Calculated change in volume per atom and distance to the site's neighbours for germanium-doped crystals

Listed are 10 germanium-doped crystals with their change in volume per atom and distance to the site's neighbours, as calculated in MACE 0.3.16 with MACE-MPA-0.

```
crystal    crystal structure                      defect  change in volume (%)  mean distance to neighbours (Å)
ZnSnO3                   R3c  Ge-doped, cell of 40 atoms                  -1.8                             1.97
Al5As4P                  R3m  Ge-doped, cell of 30 atoms                  -0.5                             2.48
AlGaAg2O4              P-3m1  Ge-doped, cell of 32 atoms                  -0.3                             1.95
Ag                       fcc  Ge-doped, cell of 27 atoms                  -0.1                             2.94
Al3Pt2                 P-3m1  Ge-doped, cell of 30 atoms                   0.2                             2.84
AlPd               CsCl type  Ge-doped, cell of 32 atoms                   0.5                             2.70
CdSe                wurtzite  Ge-doped, cell of 36 atoms                   0.6                             2.79
LuTiN2                P4/mmm  Ge-doped, cell of 32 atoms                   4.1                             2.46
Zr3Si3N8                  R3  Ge-doped, cell of 28 atoms                   5.2                             2.43
Al3P2N                  P3m1  Ge-doped, cell of 24 atoms                   8.2                             2.52
```

In distance to the site's neighbours, the table spanned 1.95 Å (Ge-doped AlGaAg2O4) to 2.94 Å (Ge-doped Ag). No clear relation between change in volume per atom and distance to the site's neighbours was found in this table.